## Calculated formation energy, density and mean nearest-neighbour distance for crystals of space group I4/mmm

This table covers 12 crystals of space group I4/mmm. It shows formation energy, density and mean nearest-neighbour distance. These were computed with PBE, using CP2K 2026.2.

| crystal | formation energy (eV/atom) | density (g/cm³) | mean nearest-neighbour distance (Å) |
|---|---|---|---|
| Ag2PdH4 | 0.1933 | 7.0 | 1.8684 |
| TaGa2Ni | 0.0336 | 10.4 | 2.6905 |
| VAl2 | -0.0823 | 3.9 | 2.6441 |
| LaC2 | -0.1838 | 5.3 | 1.7422 |
| Li2PdH4 | -0.2936 | 3.1 | 1.8192 |
| ScMn4Al8 | -0.3178 | 4.3 | 2.5518 |
| Al4Rh3 | -0.8243 | 6.6 | 2.5496 |
| Ca2Sb | -0.8963 | 3.5 | 3.2201 |
| LaNi2P2 | -0.9781 | 6.7 | 2.4713 |
| Y2Al3N5 | -1.2121 | 4.7 | 1.9936 |
| Lu4Sb2O | -1.2808 | 9.8 | 2.6855 |
| La2MgO4 | -3.0322 | 6.2 | 2.1540 |

The highest density in the table belongs to TaGa2Ni. The lowest belongs to Li2PdH4. In this table, density and mean nearest-neighbour distance show no clear relation.